Calculated band gap and ionisation energy of films that contain gallium

For 7 films that contain gallium, band gap and ionisation energy were computed at the PBE0@PBE level using GPAW and are summarized in the table. Crystal structures were relaxed beforehand with r2SCAN.

```
crystal          crystal structure    film  band gap (eV)  ionisation energy (eV)
AgGaS2(110)                  I-42d  18.0 Å           3.30                     7.1
Ga2SeS(110)                 Pmn2_1  10.4 Å           2.90                     6.4
AlGaInAs3(010)                Imm2   8.2 Å           2.36                     5.7
AlGaIn2P4(010)                  Cm   6.1 Å           1.95                     6.2
CaGaGeH(11-20)                P3m1  10.4 Å           1.53                     4.6
Al2GaAs3(11-20)               P3m1   4.0 Å           3.25                     6.3
Ga3As2P(100)                 I-4m2   6.0 Å           1.63                     5.9
```

The data show a general trend of band gap rising with ionisation energy. Compared with Al2GaAs3(11-20), Ga2SeS(110) has a higher ionisation energy (6.4 eV against 6.3 eV), while its band gap is smaller (2.90 eV against 3.25 eV). The band gap ranges from 1.53 eV for CaGaGeH(11-20) to 3.30 eV for AgGaS2(110). AlGaIn2P4(010) and Al2GaAs3(11-20) have nearly equal ionisation energy (6.2 eV and 6.3 eV) but clearly different band gap (1.95 eV and 3.25 eV).